For 13 point defects in crystals that contain carbon, outward shift of the neighbours and defect formation energy were calculated with VASP at the r2SCAN level, and the results are collected below.

```
crystal    crystal structure                                             defect  mean outward shift of neighbours (Å)  defect formation energy (eV)
Si2GeC                   R3m   C-on-Si antisite (next to 1 C), cell of 28 atoms                                 -0.31                           0.0
MgCO3                   R-3c                        O vacancy, cell of 39 atoms                                 -0.17                           5.3
Ta8C5                   R-3m         Ta vacancy (3-fold site), cell of 25 atoms                                  0.03                           3.0
Zr2CS               P6_3/mmc                        S vacancy, cell of 31 atoms                                  0.01                           4.5
Zr2HfCN2                P3m1         N vacancy (next to 6 Zr), cell of 23 atoms                                  0.05                           3.6
Ge7C                   P-43m                        C vacancy, cell of 31 atoms                                 -0.12                           0.2
YCI                        –                 I vacancy, sheet, cell of 23 atoms                                  0.13                           3.0
V2AlC               P6_3/mmc                 V-on-Al antisite, cell of 32 atoms                                  0.00                           0.9
Si3GeSnC3               P3m1                Si-on-Sn antisite, cell of 32 atoms                                 -0.20                          -2.0
ZrNbCN                   R3m                  N-on-C antisite, cell of 28 atoms                                  0.03                          -1.3
Si4GeC3                 Pmm2  Ge-on-Si antisite (next to 2 C), cell of 32 atoms                                  0.09                           0.4
MoSi4C5                 P3m1   C-on-Si antisite (site 2 of 4), cell of 40 atoms                                 -0.17                           4.3
SiC                     P3m1          C vacancy (site 2 of 3), cell of 23 atoms                                  0.26                           3.3
```

No clear connection between defect formation energy and outward shift of the neighbours appears in these results. Averaged over the 4 crystals that contain germanium, the outward shift of the neighbours is -0.14 Å, compared with 0.02 Å for all others. Here the defects carry no charge, and the energies assume exchange of atoms with the pure elements.